# A table of elastic constant C44, elastic constant C33, mean nearest-neighbour distance and estimated Vickers hardness for crystals of two elements

All the values in the table below come from calculations, not measurements: GFN1-xTB in tblite was used to work out the elastic constant C44, elastic constant C33, mean nearest-neighbour distance and estimated Vickers hardness of 6 crystals of two elements.

\begin{tabular}{lrrrrr}
\hline
crystal & structure & C44 (GPa) & C33 (GPa) & mean nearest-neighbour distance (Å) & estimated Vickers hardness (GPa) \\
\hline
SiC3 & P-4m2 & 278.02 & 647 & 1.696 & 33.5 \\
Ge7C5 & R3 & 53.33 & 289 & 1.880 & 11.1 \\
Si5Sn3 & P-4m2 & 34.00 & 102 & 2.529 & 4.2 \\
BN & wurtzite & 308.67 & 1041 & 1.564 & 54.5 \\
SiC2 & P3m1 & 155.30 & 621 & 1.714 & 23.5 \\
SiSn & P6\_3mc & 18.81 & 115 & 2.613 & 3.1 \\
\hline
\end{tabular}

Sorting the table by estimated Vickers hardness puts the crystals in precisely the opposite order to sorting it by mean nearest-neighbour distance. The largest mean nearest-neighbour distance in this table is that of SiSn, 2.613 Å, while the smallest is that of BN, 1.564 Å.